## Crystals of space group R3: calculated band gap and net spin moment per atom

The table below lists the band gap and net spin moment per atom of 10 crystals of space group R3, calculated with SCAN in VASP. All structures were first relaxed with PBEsol and then used unchanged in the calculations. The calculations do not produce the mean atomic mass, which is determined by the formula of each crystal.

| crystal | band gap (eV) | mean atomic mass (u) | net moment per atom (μB) |
|---|---|---|---|
| FeRuBi2O6 | 0.00 | 67 | 0.492 |
| FeRuBiSbO6 | 0.00 | 58 | 0.401 |
| Ni3TeO6 | 1.11 | 40 | 0.203 |
| AlFe2BiO6 | 1.27 | 44 | 0.000 |
| BaFe2SnO6 | 1.34 | 46 | 0.001 |
| LaFeSb2O6 | 1.40 | 53 | 0.500 |
| Ti2MnSnO6 | 1.52 | 37 | 0.499 |
| Ga3FeO6 | 1.61 | 36 | 0.500 |
| LaFeBi2O6 | 1.84 | 71 | 0.500 |
| NaLiMn2Cl6 | 3.29 | 35 | 1.000 |

The largest net spin moment per atom in the table belongs to NaLiMn2Cl6, at 1.000 μB, and the smallest to AlFe2BiO6, at 0.000 μB. As a rule, though not in every case, the band gap is larger where the net spin moment per atom is larger. The tendency does not hold for FeRuBi2O6 and BaFe2SnO6. The net spin moment per atom is 0.492 μB for FeRuBi2O6 and 0.001 μB for BaFe2SnO6, while the band gap is 0.00 eV and 1.34 eV respectively, so the band gap of FeRuBi2O6 is smaller. Although the net spin moment per atom of FeRuBi2O6 (0.492 μB) is close to that of LaFeSb2O6 (0.500 μB), their band gap differs markedly: 0.00 eV against 1.40 eV.